**A table of lattice parameter c and band gap for crystals of space group Cmmm that contain oxygen**

We calculated the lattice parameter c and band gap of 6 crystals of space group Cmmm that contain oxygen using RPBE as implemented in VASP. The table below collects the values.

| crystal | c (Å) | band gap (eV) |
|---|---|---|
| BaSrHf2O6 | 4.2049 | 3.6 |
| TiSnO4 | 3.1145 | 1.6 |
| GeSnO4 | 3.0997 | 0.5 |
| HfWO4 | 3.0802 | 0.0 |
| TiWO4 | 2.8911 | 0.0 |
| WMoO4 | 2.7395 | 0.0 |

Crystals with a larger lattice parameter c mostly had a larger band gap as well.